### Density of states near the Fermi level, formation energy and density of crystals that contain copper

This table holds 10 crystals that contain copper. Each row gives the density of states near the Fermi level, formation energy and density, calculated with PBE in SIESTA 5.4.2.

| crystal | structure | DOS within 0.2 eV of the Fermi level (states/eV per atom) | formation energy (eV/atom) | density (g/cm³) |
|---|---|---|---|---|
| Cu7Pd | Pmm2 | 0.3 | -0.02 | 9.21 |
| Al2NiCu5 | R-3m | 0.3 | -0.22 | 7.32 |
| Mg4CuSe5 | I4/mmm | 0.3 | -1.00 | 4.48 |
| Al2Cu4Pt | R3m | 0.3 | -0.07 | 8.77 |
| Cu2Pt | CdI2 type | 0.4 | -0.10 | 13.31 |
| NiCu6 | C2/m | 0.4 | 0.01 | 8.93 |
| Al2NiCu | P3m1 | 0.4 | -0.10 | 5.40 |
| CsCu4S3 | P4/mmm | 0.5 | -0.49 | 5.23 |
| CoNiCu2 | Pmm2 | 1.0 | 0.11 | 8.90 |
| Co2NiCu | I4/mmm | 1.2 | 0.12 | 8.95 |

The density ranges from 4.48 g/cm³ for Mg4CuSe5 to 13.31 g/cm³ for Cu2Pt. The formation energy and the density tend to rise together. A higher formation energy usually goes with a higher density. An exception is CoNiCu2 against Cu2Pt. Its formation energy is higher (0.11 eV/atom against -0.10 eV/atom), yet its density is lower (8.90 g/cm³ against 13.31 g/cm³).